### Calculated density of states near the Fermi level and maximum atomic spin moment for point defects in crystals that contain nickel

For 17 point defects in crystals that contain nickel, density of states near the Fermi level and maximum atomic spin moment as calculated with r2SCAN using the unnamed plane-wave code. Geometries come from a relaxation with PBE.

| crystal | crystal structure | defect | DOS within 0.4 eV of the Fermi level (states/eV per atom) | max. spin moment of an atom (μB) |
|---|---|---|---|---|
| CoNiPdPt | Pmmm | 25% Al | 0.83 | 2.21 |
| Co2Ni2Ru | R-3m | 25% Mn | 1.07 | 2.98 |
| Fe2Ni | I4/mmm | Fe vacancy, cell of 26 atoms | 0.67 | 3.03 |
| FeNi3 | I4/mmm | Pt-doped, cell of 32 atoms | 0.82 | 3.20 |
| Ti4CrFe2Ni | R3m | Cr-on-Ni antisite, cell of 32 atoms | 0.74 | 1.86 |
| MnNiP | P-62m | P-on-Mn antisite, cell of 27 atoms | 0.51 | 3.15 |
| CoNiPt | P3m1 | Ir-doped, cell of 27 atoms | 0.99 | 2.11 |
| Fe3CoNi8 | Cmmm | Co-on-Fe antisite (next to 2 Co and 10 Ni), cell of 24 atoms | 0.62 | 3.18 |
| YNi5 | P6/mmm | Sr-doped, cell of 36 atoms | 0.91 | 0.55 |
| FeCoNi | P3m1 | Ni-on-Fe antisite, cell of 27 atoms | 0.97 | 2.92 |
| Ni2SiGe | Pmc2_1 | 12.5% Co | 0.30 | 1.95 |
| MnCo2Ni | Pmm2 | Ni-on-Co antisite (next to 6 Co, 4 Mn and 2 Ni), cell of 32 atoms | 0.79 | 3.41 |
| NiPt | P4/mmm | Pt vacancy, cell of 31 atoms | 0.95 | 1.05 |
| NiAgO2 | R-3m | 25% Ge | 0.30 | 1.22 |
| Co3NiSiGe | Pm | 16.7% Pd | 0.52 | 1.30 |
| FeNi6Pt | P4/mmm | Ag-doped, cell of 32 atoms | 0.88 | 3.18 |
| Ni3Pt | Cu3Au type | B interstitial, cell of 33 atoms | 1.11 | 0.95 |

Between maximum atomic spin moment and density of states near the Fermi level there is no clear trend in these data. The maximum atomic spin moment of Co2Ni2Ru with 25% Mn (2.98 μB) is close to that of the Fe vacancy in Fe2Ni (3.03 μB), while their density of states near the Fermi level differs clearly, 1.07 states/eV per atom against 0.67 states/eV per atom.